This table collects calculated elastic constant C44, minimum optical phonon frequency and shear modulus for 11 crystals of space group P-4m2, obtained with PET-OMat-S in UPET.

```
crystal	C44 (GPa)	min. optical phonon at Γ (cm⁻¹)	shear modulus (GPa)
Cd2Co3Ni3C2	59.8	91	72
Hf2SiGeSe2	74.2	86	69
Ti2Pt2SiGe	83.2	106	64
Fe2Co3Pd3	98.2	103	58
MnAl2ReGe2	56.7	93	56
Li2FeCoP2	34.0	233	52
Si14GePb	63.2	71	52
ZrHf4TiSi2O16	5.7	62	34
CdCuO2	18.3	135	30
LiLa2NiSb4	29.8	50	29
LuMgAl3In3	13.6	63	20
```

Among these crystals, the elastic constant C44 is highest for Fe2Co3Pd3 (98.2 GPa) and lowest for ZrHf4TiSi2O16 (5.7 GPa). The shear modulus and the elastic constant C44 tend to rise together: a higher shear modulus usually goes with a higher elastic constant C44. Cd2Co3Ni3C2 and Fe2Co3Pd3 break the pattern. The shear modulus is 72 GPa for Cd2Co3Ni3C2 and 58 GPa for Fe2Co3Pd3, yet the elastic constant C44 of Cd2Co3Ni3C2, 59.8 GPa, is lower than the 98.2 GPa of Fe2Co3Pd3. The tendency also fails for ZrHf4TiSi2O16 and LiLa2NiSb4. Although ZrHf4TiSi2O16 has the higher shear modulus, 34 GPa against 29 GPa for LiLa2NiSb4, its elastic constant C44 of 5.7 GPa is lower than that of LiLa2NiSb4, which is 29.8 GPa. Grouping the crystals shows that the 4 which contain germanium reach a mean elastic constant C44 of 69.3 GPa, against 37.1 GPa for the others. Calculations of this kind cannot tell whether every crystal in this list can actually be made. Some are known only on paper.